# Crystals of space group Amm2: computed density of states near the Fermi level and Fermi velocity

Below you find the density of states near the Fermi level and Fermi velocity for 13 crystals of space group Amm2. The numbers are calculated values. We used PBEsol in GPAW. The mean atomic mass is listed for comparison. It is worked out from the formula alone.

```
crystal   mean atomic mass (u)  DOS within 0.2 eV of the Fermi level (states/eV per atom)  mean Fermi velocity (×10⁵ m/s)
ScTaPt2                    154                                                        0.6                           3.236
ZrNbPt2                    144                                                        0.6                           3.875
LaHfCoAu                   143                                                        0.8                           3.442
ZrNbIr2                    142                                                        0.7                           3.619
ScNbPt2                    132                                                        0.7                           3.203
CdHgTeSe                   130                                                        0.2                           7.296
ScVPt2                     122                                                        0.8                           2.528
SnPbPF                      94                                                        0.3                           5.385
CdCu                        88                                                        0.3                          12.212
Ca2AuGe                     87                                                        0.6                           3.758
LiAuCl2                     69                                                        0.2                           5.572
CdCoB2                      48                                                        0.5                           2.958
TiCrH                       34                                                        0.8                           3.465
```

In most cases a higher density of states near the Fermi level goes with a lower Fermi velocity. Take ZrNbIr2 and CdCoB2. The density of states near the Fermi level of ZrNbIr2 is higher, 0.7 states/eV per atom against 0.5 states/eV per atom. But its Fermi velocity is higher, 3.619 ×10⁵ m/s against 2.958 ×10⁵ m/s. The mean Fermi velocity is 7.489 ×10⁵ m/s for the 3 crystals that contain cadmium. It is 3.808 ×10⁵ m/s for all the others. The highest Fermi velocity belongs to CdCu (12.212 ×10⁵ m/s). The lowest Fermi velocity belongs to ScVPt2 (2.528 ×10⁵ m/s). Going down a group gives the series ScVPt2 2.528 ×10⁵ m/s, ScNbPt2 3.203 ×10⁵ m/s, ScTaPt2 3.236 ×10⁵ m/s. The Fermi velocity rises from each member to the next.